Effective electron mass and effective hole mass of crystals of space group R-3m

The table lists the effective electron mass and effective hole mass of 14 crystals of space group R-3m, calculated with PBE in FLEUR MaX-R8.1. The calculations were performed on structures relaxed beforehand with PBEsol. The mean atomic mass is included for reference. It is derived from the formula rather than from the calculations.

```
crystal	electron mass (mₑ)	mean atomic mass (u)	hole mass (mₑ)
Mg3ZnSe4	0.26	56.8	0.6
Cs2LiGaCl6	0.80	55.5	1.7
ScGaN2	0.51	35.7	0.7
YOF	1.32	41.3	2.9
CaPbS2	0.28	77.8	0.3
CsLuF4	0.46	64.0	3.9
CsMgCl3	0.42	52.7	1.7
MgPbS2	0.31	73.9	0.3
Mg3Zn2O5	0.32	28.4	1.2
Y2Al3In3N8	0.44	44.7	0.7
BaSnS2	0.29	80.0	0.6
NaCrS2	0.83	34.8	2.1
CaSnS2	0.27	55.7	0.3
CaGeS2	0.29	44.2	0.4
```

A larger effective electron mass is, for most entries, accompanied by a larger effective hole mass. The trend does not hold for MgPbS2 and Mg3ZnSe4. Although the effective electron mass of MgPbS2, 0.31 mₑ, is larger than that of Mg3ZnSe4, 0.26 mₑ, the effective hole mass of MgPbS2 (0.3 mₑ) is smaller than that of Mg3ZnSe4 (0.6 mₑ).